Crystals of three elements: minimum direct gaps

FLEUR calculations with PW91 give the minimum direct gaps listed here for 7 crystals of three elements. Structures had been relaxed with rev-vdW-DF2 before these calculations. Mean atomic mass is fixed by the formula, so it is not a result of these calculations.

| crystal | structure | mean atomic mass (u) | minimum direct gap (eV) |
|---|---|---|---|
| Lu2Ge2O5 | P-3m1 | 63.9 | 0.90 |
| Ge3SnS4 | Pm | 58.1 | 1.23 |
| Sn4Se3S | Pmm2 | 93.0 | 0.36 |
| Ge2SeS | P2_1/m | 64.1 | 1.07 |
| Ge2Sb2S5 | P-3m1 | 61.0 | 0.38 |
| Y2Ge2O5 | P-3m1 | 44.8 | 0.92 |
| PbIBr | P3m1 | 138.0 | 2.37 |

The minimum direct gap does not follow the mean atomic mass in any clear way here. Averaged over the 4 crystals that contain sulfur, the minimum direct gap is 0.76 eV. The remaining crystals average 1.40 eV. Of all crystals here, PbIBr has the largest minimum direct gap and Sn4Se3S the smallest.